**Mean nearest-neighbour distance, density and formation energy for crystals of space group C222**

Calculations with PBEsol in GPAW 26.7.0 provided the mean nearest-neighbour distance, density and formation energy for the 12 crystals of space group C222 in the following table.

```
crystal     mean nearest-neighbour distance (Å)  density (g/cm³)  formation energy (eV/atom)
AgAuBi8                                    2.94             11.3                      0.0365
In8CuAu                                    2.73              8.4                     -0.0635
Al4Pt2W3                                   2.64             12.8                     -0.0756
HfV3Si4Ge4                                 2.53              7.1                     -0.3811
TaNb2Ge6                                   2.66              9.3                     -0.4189
Al8CoNiIr2                                 2.51              6.7                     -0.5172
Ti3VSi8                                    2.50              4.3                     -0.6393
Ti3MoSi8                                   2.51              4.7                     -0.6399
Ti3TaSi8                                   2.53              5.4                     -0.6481
Ti3NbSi8                                   2.53              4.6                     -0.6674
Ti2GeO6                                    1.78              2.6                     -2.5203
Hf2SnO6                                    1.94              4.3                     -2.5347
```

On the whole, the mean nearest-neighbour distance follows the density, with a higher density usually accompanied by a larger mean nearest-neighbour distance. Compared with Ti3NbSi8, Al8CoNiIr2 has the higher density (6.7 g/cm³ against 4.6 g/cm³), but its mean nearest-neighbour distance, 2.51 Å, is smaller than the 2.53 Å of Ti3NbSi8. An exception of the same kind is Al4Pt2W3 compared with In8CuAu. Here Al4Pt2W3 has the higher density (12.8 g/cm³ against 8.4 g/cm³ for In8CuAu), and its mean nearest-neighbour distance is nevertheless smaller (2.64 Å against 2.73 Å). Of all entries, AgAuBi8 has the largest mean nearest-neighbour distance (2.94 Å) and Ti2GeO6 the smallest (1.78 Å).